### Comparing maximum shift of a host atom and defect formation energy among point defects in crystals that contain antimony

Using Quantum ESPRESSO with PBE, the maximum shift of a host atom and defect formation energy were calculated for 12 point defects in crystals that contain antimony, and the results are gathered in the table.

| crystal | crystal structure | defect | max. shift of a host atom (Å) | defect formation energy (eV) |
|---|---|---|---|---|
| La4BiSb | I4mm | Sb vacancy, cell of 29 atoms | 0.1 | 4.15 |
| Al12Sb2AsP9 | Cm | P-on-Al antisite (site 8 of 8), cell of 24 atoms | 0.1 | 2.91 |
| RuSb2 | Pnnm | Sb-on-Ru antisite, −2.4% biaxial strain in the (001) plane, cell of 24 atoms | 0.4 | 2.87 |
| Cs3Sb2Br9 | P-3m1 | Sb vacancy, cell of 27 atoms | 3.3 | 2.70 |
| AlInSbAs | P222_1 | Al vacancy, cell of 31 atoms | 0.5 | 2.59 |
| In5SbP4 | R3m | Sb-on-In antisite (site 5 of 5), cell of 30 atoms | 0.2 | 1.82 |
| Ga3SbAsP | P3m1 | P-on-Ga antisite (next to 1 P and 3 Sb), cell of 24 atoms | 0.0 | 1.53 |
| AlSb | zinc blende | Sb-on-Al antisite, cell of 32 atoms | 0.3 | 1.34 |
| BiSbAs2O10 | P-1 | O vacancy (site 3 of 5), cell of 27 atoms | 0.3 | 0.42 |
| YPdSb | half-Heusler | Pd interstitial, cell of 25 atoms | 0.1 | 0.42 |
| Cs2AgSbCl6 | Fm-3m | Cs interstitial, cell of 31 atoms | 1.9 | 0.14 |
| Ca6SbAsN2 | Fm-3m | O interstitial, cell of 31 atoms | 0.4 | −2.41 |

Of all entries, the Sb vacancy in Cs3Sb2Br9 shows the largest maximum shift of a host atom, 3.3 Å, and the P-on-Ga antisite in Ga3SbAsP the smallest, 0.0 Å. We find no consistent pattern linking the defect formation energy to the maximum shift of a host atom in this table. Each defect is treated as neutral, and its energy is for atoms exchanged with the pure elements.